Crystals that contain bismuth: volume per atom and density

What follows is a table of 11 crystals that contain bismuth. The volume per atom and density given for each were calculated in UPET 0.3.1 with PET-OMat-S+D3(BJ).

```
crystal             volume per atom (Å³)  density (g/cm³)
Bi2Se3 (Pnma)                       27.3            7.967
Bi4Se3 (R-3m)                       29.9            8.524
Cs3Bi7Se12 (Cm)                     32.8            6.462
Na2Bi2SeS3 (Imm2)                   23.5            5.645
Bi3SbTe6 (R3m)                      33.4            7.532
InBiTe3 (C2/m)                      32.1            7.306
InBiTe3 (R3m)                       31.7            7.408
Cs5Sr2Bi2Sb (I4mm)                  49.4            4.641
Sc2Bi2Te3Se3 (Cm)                   28.5            6.580
YBiTeO2 (I4mm)                      19.3            7.881
Ga2BiAs (P-4m2)                     27.4            6.424
```

Of all the crystals in the table, Bi4Se3 has the highest density, 8.524 g/cm³, and Cs5Sr2Bi2Sb the lowest, 4.641 g/cm³. The volume per atom and the density do not appear to be related in any clear way for these crystals. It is useful to keep in mind that the density equals the mean atomic mass divided by the volume per atom. Taking the mass in u and the volume in Å³, one multiplies by 1.6605 to express the density in g/cm³.